**Maximum atomic spin moment and formation energy in a set of crystals of space group R32**

The following table gives the maximum atomic spin moment and formation energy for 11 crystals of space group R32. The values are results of PBE+U calculations run in VASP.

```
crystal      max. spin moment of an atom (μB)  formation energy (eV/atom)
SrV2B2O7                                 1.87                       -2.79
Ca6Mn3FeO12                              4.53                       -2.71
LuMn3B4O12                               4.11                       -2.65
LuFe3B4O12                               4.36                       -2.58
TaMn3B4O12                               4.44                       -2.48
Ca6FeCo3O12                              4.21                       -2.46
Ba7FePt2O12                              3.74                       -2.41
SrMn2Sb2O7                               4.05                       -2.01
SrFe2Sb2O7                               4.17                       -2.01
BaNi2Bi2O7                               2.04                       -1.54
GdGa9Co3                                 6.93                       -0.36
```

The maximum atomic spin moment ranges from 1.87 μB for SrV2B2O7 to 6.93 μB for GdGa9Co3. No clear relation between formation energy and maximum atomic spin moment can be seen in this table.